Below are 18 crystals that contain bromine with their minimum optical phonon frequency and density. The values come from MACE-MPA-0 calculations run in MACE 0.3.16.

```
crystal                min. optical phonon at Γ (cm⁻¹)  density (g/cm³)
Li3BrCl2 (P-6m2)                                  15.1              2.5
Na2IBrO6 (Cm)                                     21.7              2.6
KCaIBr2 (Pmma)                                   -40.5              3.0
MgVPBr (Pmm2)                                    -75.4              3.0
KMgHBr2 (Pmmm)                                    66.7              3.1
CsAlBr2Cl2 (R3m)                                -253.1              3.5
RbSe3Br (R3m)                                    -36.0              3.8
NaCu2Br3 (Cmcm)                                  -33.3              3.9
NaAgBrCl (R3m)                                    46.1              4.1
Cs2Tl2Br3Cl3 (Fmm2)                              -29.1              4.3
RbAgIBr (R3m)                                     19.0              4.6
CsSnPbBr5 (Fmmm)                                 -51.0              4.8
GaCuAsBr (I2_12_12_1)                             15.5              4.8
InP2BrO4 (P4/mmm)                               -465.5              5.1
Cu2Ag2BrCl3 (Pmm2)                               -89.8              5.4
Ag3BrCl2 (P-6m2)                                 -33.1              5.6
Hg2SbBr (P3m1)                                    23.6              7.7
Ta4CBr (P4mm)                                     38.8             13.3
```

The density is highest for Ta4CBr, at 13.3 g/cm³, and lowest for Li3BrCl2, at 2.5 g/cm³. No clear trend links the minimum optical phonon frequencies to the densities in these data. The table lists phonon frequencies. Any negative entry marks an imaginary frequency, and so a structure that is not stable in this form.